# Formation energies of crystals of space group Immm

Below are formation energies for 14 crystals of space group Immm. The values were computed with r2SCAN, using GPAW. The mean atomic mass is not a calculated result. It follows from the formula.

| crystal | mean atomic mass (u) | formation energy (eV/atom) |
|---|---|---|
| MgZn3F8 | 31 | -2.884 |
| Ba2PdO3 | 72 | -2.144 |
| ScTi2N3 | 30 | -2.001 |
| ZrHf4N5 | 88 | -1.902 |
| Ti3CN2 | 31 | -1.660 |
| Hf3BN2 | 96 | -1.571 |
| Ti3VS8 | 38 | -1.279 |
| ZrHf4C5 | 87 | -1.122 |
| Hf3AlN2 | 98 | -0.936 |
| ZnPb2S3 | 96 | -0.618 |
| HgPb2Se3 | 142 | -0.480 |
| K2Au3 | 134 | -0.377 |
| CrGe2Se3 | 72 | -0.301 |
| Ta2SiGe | 116 | -0.138 |

- As a tendency, mean atomic mass is higher in crystals whose formation energy is higher.
- The tendency does not hold for CrGe2Se3 and Hf3BN2. Although the formation energy of CrGe2Se3 (-0.301 eV/atom) is higher than that of Hf3BN2 (-1.571 eV/atom), its mean atomic mass (72 u) is lower than that of Hf3BN2 (96 u).
- Compared with Ba2PdO3, Ti3CN2 too has the higher formation energy (-1.660 eV/atom against -2.144 eV/atom) but a mean atomic mass that is lower (31 u against 72 u).
- Formation energy: maximum -0.138 eV/atom (Ta2SiGe), minimum -2.884 eV/atom (MgZn3F8).